Crystals of space group Pmmm that contain palladium and their calculated formation energy, density and mean nearest-neighbour distance

For 18 crystals of space group Pmmm that contain palladium, the formation energy, density and mean nearest-neighbour distance were calculated with PET-OMat-S, using UPET, and the results are collected in the table.

| crystal | formation energy (eV/atom) | density (g/cm³) | mean nearest-neighbour distance (Å) |
|---|---|---|---|
| Ce4Cu2AuPd | -0.30 | 9.6 | 2.96 |
| InAu2Pd | -0.29 | 14.2 | 2.92 |
| CuAuPd4Sn2 | -0.37 | 11.5 | 2.81 |
| CoAgPdPt | 0.12 | 12.9 | 2.73 |
| Pd3Pt3Si2 | -0.38 | 13.6 | 2.73 |
| Fe3Pd4Pt | -0.09 | 11.5 | 2.68 |
| FeNiPdPt | -0.15 | 12.7 | 2.65 |
| MnFe3Pd2Pt2 | -0.13 | 12.2 | 2.65 |
| Nb2Ni5Pd5 | -0.22 | 10.1 | 2.65 |
| FeCoPdRh | 0.01 | 10.1 | 2.64 |
| MnCoNiPd | -0.04 | 9.2 | 2.59 |
| MnFeCoPd | 0.00 | 8.6 | 2.58 |
| MnNi2Pd | -0.06 | 9.2 | 2.56 |
| Fe2Ni4PdIr | -0.02 | 11.0 | 2.52 |
| CoPd | 0.03 | 10.3 | 2.50 |
| Mn2FeNi12Pd | -0.07 | 8.9 | 2.49 |
| Co2NiPd | 0.05 | 9.7 | 2.45 |
| Co3Pd | 0.05 | 9.7 | 2.45 |

Of all crystals in the table, CoAgPdPt has the highest formation energy, at 0.12 eV/atom, and Pd3Pt3Si2 the lowest, at -0.38 eV/atom. Crystals with a higher formation energy tend to have a smaller mean nearest-neighbour distance.

Compare CoAgPdPt with Mn2FeNi12Pd: although CoAgPdPt has the higher formation energy, 0.12 eV/atom as opposed to -0.07 eV/atom, its mean nearest-neighbour distance (2.73 Å) is larger than that of Mn2FeNi12Pd (2.49 Å). Averaged over the 3 crystals that contain gold, the formation energy is -0.32 eV/atom, and over the remaining ones it is -0.06 eV/atom. Whether each of these crystals can actually be made is not something these calculations answer. Some of them exist only on paper.